A table of density of states near the Fermi level, Fermi velocity and density for crystals that contain gold

This table covers 8 crystals that contain gold. The density of states near the Fermi level, Fermi velocity and density shown for each were computed with r2SCAN+rVV10, and the runs were done in the unnamed plane-wave code.

```
crystal  structure  DOS within 0.2 eV of the Fermi level (states/eV per atom)  mean Fermi velocity (×10⁵ m/s)  density (g/cm³)
AuPd2Sn    Heusler                                                       0.36                          10.200           13.228
InAgAu2      I-4m2                                                       0.28                          11.591           14.218
InNiAu2      I-4m2                                                       0.44                           7.097           14.570
TmInAu2    Heusler                                                       2.29                           1.994           13.734
AuSn2         R-3m                                                       0.37                          10.554            9.761
InCuAu2     I4/mmm                                                       0.26                          14.051           14.227
ThAu2       P6/mmm                                                       0.54                           5.415           15.513
NiAuSn2      P-3m1                                                       0.42                           7.855           10.626
```

The density of states near the Fermi level and the Fermi velocity tend to move in opposite directions, so a higher density of states near the Fermi level usually comes with a lower Fermi velocity. One exception is AuSn2, with a density of states near the Fermi level of 0.37 states/eV per atom and a Fermi velocity of 10.554 ×10⁵ m/s, compared with AuPd2Sn, with a density of states near the Fermi level of 0.36 states/eV per atom and a Fermi velocity of 10.200 ×10⁵ m/s. Its density of states near the Fermi level is higher, but its Fermi velocity is higher.